## Calculated minimum optical phonon frequency and minimum direct gap of crystals of four elements

For 16 crystals of four elements, minimum optical phonon frequency and minimum direct gap were calculated with PBE using Quantum ESPRESSO. The results are given below. The mean atomic mass is not a calculated result. It follows from the chemical formula.

| crystal | mean atomic mass (u) | min. optical phonon at Γ (cm⁻¹) | minimum direct gap (eV) |
|---|---|---|---|
| GaBPN (P3m1) | 31 | 158 | 0.4 |
| ZnCd2TeSe2 (P3m1) | 96 | 31 | 0.5 |
| YScGaN3 (I4mm) | 41 | -186 | 0.6 |
| Mg2ZrHfO6 (P4/mmm) | 41 | -297 | 0.8 |
| ScAl2GaN4 (P4mm) | 28 | 140 | 0.8 |
| Zn5TeSe2S2 (I-4m2) | 68 | 47 | 1.0 |
| TiPbSO2 (P4mm) | 64 | 82 | 1.5 |
| AlCuSiSe4 (I-4) | 62 | 73 | 1.7 |
| Sr2TiPbO6 (Fm-3m) | 53 | -170 | 1.8 |
| YScGaN3 (P3m1) | 41 | 81 | 1.8 |
| CsPbIF2 (P4/mmm) | 101 | -144 | 2.2 |
| Ba2MgWO6 (Fm-3m) | 58 | 114 | 2.9 |
| La2TiZnO6 (R-3) | 49 | -41 | 3.1 |
| Sr2ZnWO6 (Fm-3m) | 52 | -144 | 3.1 |
| SrHf2PbO6 (P4/mmm) | 75 | -88 | 3.2 |
| LiLaSO (P4/nmm) | 48 | 76 | 3.2 |

The highest minimum optical phonon frequency in the table belongs to GaBPN (158 cm⁻¹), the lowest to Mg2ZrHfO6 (-297 cm⁻¹). Within this set, minimum optical phonon frequency does not follow mean atomic mass in any clear way. The phonon table lists imaginary frequencies as negative numbers. Any such entry indicates that the structure, in this form, is not stable.